**Computed Young's modulus, elastic constant C11 and lattice parameter a: crystals of space group I-4m2**

This page collects calculated Young's modulus, elastic constant C11 and lattice parameter a for 16 crystals of space group I-4m2. The calculations were carried out in UPET at the PET-OMAD-S+D3(BJ) level.

```
crystal	Young's modulus (GPa)	C11 (GPa)	a (Å)
Ga4InSb5	62	89	4.32
Al2InSb2As	61	94	4.26
Ga4InSb3As2	66	95	4.19
AlGa2Sb3	70	96	4.28
In5SbAs2P2	65	97	4.25
Al2BSbAs2	96	111	3.80
Al2GaSbAs2	83	112	4.08
MgZn2SeS2	66	112	3.88
Al5SbAs2P2	91	123	3.97
AlGa2As3	94	128	3.97
AlGa2As2P	98	137	3.92
Zn2BeSeS2	96	141	3.68
AlGa2P3	112	153	3.82
AlGa2As2N	111	158	3.69
B5SbAs2P2	256	299	3.34
AlGa2N3	264	362	3.14
```

- Of all crystals in the table, Ga4InSb5 has the lowest elastic constant C11 (89 GPa) and AlGa2N3 the highest (362 GPa).
- In general, the Young's modulus is higher where the elastic constant C11 is higher.
- An exception is found for Al5SbAs2P2 and Al2BSbAs2: the elastic constant C11 of Al5SbAs2P2 is higher (123 GPa against 111 GPa), yet its Young's modulus is lower (91 GPa against 96 GPa).
- The mean elastic constant C11 is 94 GPa for the 4 crystals that contain indium and 161 GPa for all others.

These results do not indicate which of the crystals can be made. Some of them have so far existed only on paper.